This memo reports the distance to the site's neighbours and change in volume per atom of 15 point defects in crystals that contain niobium. All values were calculated with PBE using Quantum ESPRESSO.

| crystal | crystal structure | defect | mean distance to neighbours (Å) | change in volume (%) |
|---|---|---|---|---|
| NbSiC2 | P3m1 | 5.56% N | 2.025 | -0.407 |
| Ta2NbVC2 | P3m1 | 16.7% Ti | 2.145 | 0.537 |
| TaNbC2 | P-3m1 | 16.7% Zr | 2.316 | 1.192 |
| Hf2Ti2NbC5 | R3m | 20% B | 2.336 | 2.223 |
| ZrHf3Nb2N6 | P3m1 | P-doped, cell of 36 atoms | 2.449 | 2.960 |
| NbNiSi | half-Heusler | Hf-doped, cell of 24 atoms | 2.487 | 0.678 |
| Nb6AsP5 | C2 | 8.33% Ti | 2.542 | -0.192 |
| KNbO3 | R3m | 16.7% Cl | 2.569 | 9.099 |
| TaNbP2 | Imm2 | 8.33% Ge | 2.586 | 1.062 |
| Nb3AsP2 | C2 | 25% Si | 2.601 | 1.134 |
| Sr3Ti2NbO9 | P4/mmm | Sc-doped, cell of 30 atoms | 2.749 | -1.205 |
| TiNbRu2 | Heusler | 25% Mo | 2.762 | 0.191 |
| Nb | bcc | V-doped, cell of 32 atoms | 2.819 | -0.744 |
| Nb3AlC2 | P6_3/mmc | 25% Ga | 2.990 | -0.088 |
| KNbSO2 | P4mm | Cs-doped, cell of 30 atoms | 3.151 | 2.889 |

The largest distance to the site's neighbours in the table belongs to Cs-doped KNbSO2 (3.151 Å). The smallest belongs to NbSiC2 with 5.56% N (2.025 Å). The values of change in volume per atom do not follow those of distance to the site's neighbours in any recognizable pattern here. A mean distance to the site's neighbours of 2.823 Å is obtained for the 3 crystals that contain oxygen, against 2.505 Å for all others.